# A comparison of transverse speed of sound and density across crystals of space group Cm that contain selenium

This section turns to 7 crystals of space group Cm that contain selenium, whose transverse speed of sound and density were computed with PET-OMat-S as implemented in UPET and are listed in the table that follows. The column of mean atomic masses stands apart from the rest, as these values follow from the formula rather than from the calculations.

| crystal | transverse speed of sound (km/s) | density (g/cm³) | mean atomic mass (u) |
|---|---|---|---|
| Cu6SeS5 | 2.1 | 4.93 | 51.7 |
| Ba4Y2ScGaSe10 | 1.8 | 4.93 | 90.6 |
| Zn4Be2Te3Se3 | 2.4 | 5.12 | 74.9 |
| MnCdSe2 | 1.6 | 4.87 | 81.3 |
| SnPb5Se3S3 | 1.7 | 7.29 | 124.0 |
| Be6TeSe5 | 3.4 | 4.38 | 48.0 |
| AlGa2Cd3As3Se3 | 2.2 | 5.04 | 80.4 |

As a rough tendency, rather than a strict rule, the mean atomic mass is lower for those crystals whose transverse speed of sound is higher. An exception can be seen in Ba4Y2ScGaSe10 compared with MnCdSe2, since Ba4Y2ScGaSe10 has a higher transverse speed of sound (1.8 km/s as opposed to 1.6 km/s) but a higher mean atomic mass (90.6 u as opposed to 81.3 u).